**Crystals of three elements compared by effective electron mass and band gap**

This table holds effective electron mass and band gap for 15 crystals of three elements. The values come from AM05 calculations in VASP 6.6.1. The structures were relaxed beforehand with r2SCAN.

\begin{tabular}{lrr}
\hline
crystal & electron mass (mₑ) & band gap (eV) \\
\hline
ZnCdSe2 (P-4m2) & 0.1 & 0.8 \\
MgCd3O4 (Cmc2\_1) & 0.1 & 0.5 \\
TlAgTe (Pnma) & 0.2 & 0.5 \\
HfSnS4 (Imma) & 0.2 & 0.4 \\
Al2HgS4 (I-4) & 0.3 & 2.1 \\
K2SnBr6 (Fm-3m) & 0.3 & 1.2 \\
Si3Ge3N8 (C2) & 0.4 & 3.0 \\
Ca3MgC8 (Immm) & 0.5 & 1.8 \\
Cs2SiF6 (Fm-3m) & 0.5 & 7.4 \\
CaSeO4 (I4\_1/a) & 0.6 & 3.6 \\
SiCN2 (Pmn2\_1) & 0.6 & 1.5 \\
ScTaO4 (P2\_1/c) & 0.6 & 2.6 \\
Cs2SiCl6 (Fm-3m) & 0.7 & 3.4 \\
HfWO5 (C2) & 2.1 & 2.4 \\
CaWO4 (I4\_1/a) & 3.2 & 4.0 \\
\hline
\end{tabular}

As a rule, a larger effective electron mass goes with a larger band gap in this table. HfWO5 runs against this: its effective electron mass is larger than that of Cs2SiF6 (2.1 mₑ against 0.5 mₑ), but its band gap is smaller (2.4 eV against 7.4 eV). Likewise, SiCN2 has a larger effective electron mass than Si3Ge3N8 (0.6 mₑ against 0.4 mₑ), while its band gap is smaller: 1.5 eV against 3.0 eV.

Band gaps calculated with AM05 are usually smaller than measured ones.